### Crystals of space group Imm2 that contain selenium: density, minimum optical phonon frequency and maximum zone-centre phonon frequency without LO shift

Here we collect calculated values of the density, minimum optical phonon frequency and maximum zone-centre phonon frequency without LO shift for 9 crystals of space group Imm2 that contain selenium. Every value comes from PET-OMAD-S calculations run in UPET 0.3.1.

```
crystal      density (g/cm³)  min. optical phonon at Γ (cm⁻¹)  max. phonon at Γ, no LO shift (cm⁻¹)
GeBi2Te2Se2             7.15                           -96.76                                   176
Cd5TeSe4                5.71                            29.93                                   190
Mg2CdWSe6               4.62                           -33.67                                   304
Cd2HgSe2S               6.27                            27.12                                   252
Zn5TeSe4                5.46                            46.20                                   225
Cd4HgTe3Se2             6.23                            20.97                                   174
Zn2HgSeS2               5.97                            37.72                                   312
Zn3TeSeS                5.22                            52.87                                   277
Hg5TeSe4                8.03                            13.62                                   172
```

There is a tendency, rather than a strict rule, for a higher density to accompany a lower maximum zone-centre phonon frequency without LO shift. Compare Cd2HgSe2S with Cd5TeSe4. The density is 6.27 g/cm³ for Cd2HgSe2S and 5.71 g/cm³ for Cd5TeSe4, so Cd2HgSe2S has the higher density, but its maximum zone-centre phonon frequency without LO shift is higher: 252 cm⁻¹ against 190 cm⁻¹. The 4 crystals that contain mercury have a mean density of 6.62 g/cm³, the others a mean of 5.63 g/cm³. With densities of 6.27 g/cm³ and 6.23 g/cm³, Cd2HgSe2S and Cd4HgTe3Se2 are close in this respect, yet the maximum zone-centre phonon frequency without LO shift is 252 cm⁻¹ for the one and 174 cm⁻¹ for the other. The highest density in the table belongs to Hg5TeSe4, at 8.03 g/cm³, and the lowest to Mg2CdWSe6, at 4.62 g/cm³.

The phonon frequencies are listed below. Bear in mind that a negative value represents an imaginary frequency, so a structure with one is not stable in this form.